For 8 crystals with the rutile structure, density and lattice parameter a were computed with PBE, using SIESTA 5.4.2, and are collected below. The mean atomic mass follows from the formula alone and is not an output of the runs.

| crystal | mean atomic mass (u) | density (g/cm³) | a (Å) |
|---|---|---|---|
| TaO2 | 71 | 9.9 | 4.990 |
| CaBr2 | 67 | 3.2 | 6.830 |
| PdF2 | 48 | 5.7 | 4.901 |
| NbO2 | 42 | 5.8 | 4.964 |
| NiF2 | 32 | 4.6 | 4.706 |
| FeF2 | 31 | 4.2 | 4.722 |
| VO2 | 28 | 4.6 | 4.585 |
| MgF2 | 21 | 3.0 | 4.719 |

Looking down the lattice parameter a column, the values run from 4.585 Å for VO2 to 6.830 Å for CaBr2. On the whole, mean atomic mass and lattice parameter a rise together. Where the mean atomic mass is higher, the lattice parameter a is mostly larger too. Compared with CaBr2, TaO2 has a higher mean atomic mass, 71 u against 67 u, and nevertheless a smaller lattice parameter a, 4.990 Å against 6.830 Å.

Slightly too large volumes, and hence slightly too low densities, are usual for PBE.